### Crystals of 5 elements: band gaps

Below are 6 crystals of 5 elements. We calculated their band gaps with MS2, using GPAW 26.7.0. The structures used here come from an earlier relaxation with PBEsol, which is another method. The mean atomic mass is taken from the formula. It is not a result of the calculations.

```
crystal       structure  band gap (eV)  mean atomic mass (u)
Al2Ga2SbAs2P         Cm           1.06                    62
CsKInAgCl6       P4/nmm           1.21                    61
Zn6Be2TeSeS6         Pm           1.27                    51
ZnCdWMoO8            P2           2.62                    49
CaAlSnBO6            R3           3.42                    29
BaSrZrHfO6        F-43m           3.77                    59
```

The band gap spans from 1.06 eV for Al2Ga2SbAs2P to 3.77 eV for BaSrZrHfO6. Compare the mean atomic mass and band gap columns. Mostly, where the mean atomic mass is higher, the band gap is smaller. Take BaSrZrHfO6 and ZnCdWMoO8. The mean atomic mass of BaSrZrHfO6 is higher (59 u vs. 49 u), but its band gap is larger (3.77 eV vs. 2.62 eV). This goes against the trend. The mean band gap is 3.27 eV for the 3 crystals that contain oxygen. It is 1.18 eV for the remaining crystals.